## Results for point defects in crystals that contain selenium: maximum gap near the Fermi level and defect formation energy

For 11 point defects in crystals that contain selenium, the maximum gap near the Fermi level and defect formation energy were calculated with PBE+D3(BJ) using GPAW 26.7.0. The results are tabulated below.

| crystal | crystal structure | defect | max. gap near the Fermi level (eV) | defect formation energy (eV) |
|---|---|---|---|---|
| W3MoSe5S3 | P3m1 | S-on-Se antisite (site 2 of 5), cell of 36 atoms | 0.56 | -0.6 |
| W4MoSe5S5 | Cm | S-on-Se antisite (site 4 of 5), cell of 30 atoms | 0.86 | -0.6 |
| WMoSe3S | P3m1 | Mo-on-W antisite, cell of 24 atoms | 0.70 | -0.4 |
| ZrSnSe2S2 | P3m1 | Se-on-S antisite (next to 3 Zr), cell of 24 atoms | 0.33 | 0.5 |
| GaSe | R3m | Se interstitial, +2% biaxial strain in the (0001) plane, cell of 65 atoms | 0.26 | 0.7 |
| Sb2Te2Se | P1 | Te vacancy (site 1 of 4), cell of 29 atoms | 0.24 | 1.4 |
| Sn4Se3S5 | P3m1 | S vacancy (site 1 of 5), cell of 35 atoms | 0.61 | 1.6 |
| ZrSnSeS3 | P3m1 | Se-on-Sn antisite, cell of 24 atoms | 0.66 | 1.8 |
| Mo4Se3S5 | P3m1 | S vacancy (site 5 of 5), cell of 35 atoms | 0.22 | 3.4 |
| HfSe2 | CdI2 type | Se vacancy, −0.5% biaxial strain in the (0001) plane, cell of 26 atoms | 0.64 | 3.5 |
| TiSnSe2S2 | P3m1 | Ti vacancy, cell of 23 atoms | 0.59 | 5.2 |

The S-on-Se antisite in W4MoSe5S5 came out with the largest maximum gap near the Fermi level (0.86 eV), while the S vacancy in Mo4Se3S5 had the smallest maximum gap near the Fermi level (0.22 eV). Across these crystals, the maximum gap near the Fermi level showed no clear dependence on the defect formation energy. The 3 crystals that contain tungsten had a mean maximum gap near the Fermi level of 0.71 eV. The others had a mean of 0.44 eV.